## Computed lattice parameter c, formation energy, density and lattice parameter b for crystals of space group Cmm2 that contain nitrogen

Here are 9 crystals of space group Cmm2 that contain nitrogen. Their lattice parameter c, formation energy, density and lattice parameter b were calculated with PBEsol in SIESTA.

| crystal | c (Å) | formation energy (eV/atom) | density (g/cm³) | b (Å) |
|---|---|---|---|---|
| Al2In2Sb3N | 5.720 | -0.059 | 5.31 | 8.61 |
| AlGa3Sb2N2 | 5.769 | -0.124 | 5.62 | 8.12 |
| AlGa3As2N2 | 5.112 | -0.330 | 5.20 | 7.23 |
| AlGa3P2N2 | 4.968 | -0.454 | 4.37 | 7.08 |
| Mg3CdI2N2 | 6.277 | -0.682 | 4.32 | 7.64 |
| CaMg2CdI2N2 | 6.660 | -0.808 | 4.09 | 7.90 |
| Ca2MgCdI2N2 | 6.755 | -0.899 | 4.04 | 7.96 |
| Ca3CdI2N2 | 7.116 | -1.036 | 3.85 | 7.95 |
| MnCrN2F2 | 5.808 | -1.136 | 4.52 | 7.02 |

Crystals with a higher density mostly have a smaller lattice parameter c. Compare AlGa3Sb2N2 and AlGa3P2N2: the density of AlGa3Sb2N2 is higher (5.62 g/cm³ against 4.37 g/cm³), while its lattice parameter c is larger (5.769 Å against 4.968 Å).